The table below lists the volume per atom, maximum atomic spin moment and degree of spin polarisation near the Fermi level of 7 crystals of space group Fm-3m. All values were calculated with PBE in the unnamed plane-wave code.

```
crystal,volume per atom (Å³),max. spin moment of an atom (μB),degree of spin polarisation (%)
MnFeNi6,11.3,3.214,39.1
CaLaRu2O6,12.3,0.793,41.4
AlFe6SbN2,11.4,1.706,42.9
CoCu3,11.8,1.537,75.4
La2CoSnO6,13.1,2.401,84.3
Ce2ZrCoO6,12.6,1.137,100.0
Ba2FeMoO6,13.4,3.551,100.0
```

The volume per atom ranges from 11.3 Å³ for MnFeNi6 up to 13.4 Å³ for Ba2FeMoO6. Crystals with a larger volume per atom mostly have a higher degree of spin polarisation near the Fermi level as well, although this is a tendency and not a strict rule. CaLaRu2O6 departs from this tendency: its volume per atom is larger than that of AlFe6SbN2 (12.3 Å³ against 11.4 Å³), yet its degree of spin polarisation near the Fermi level is lower (41.4 % against 42.9 %).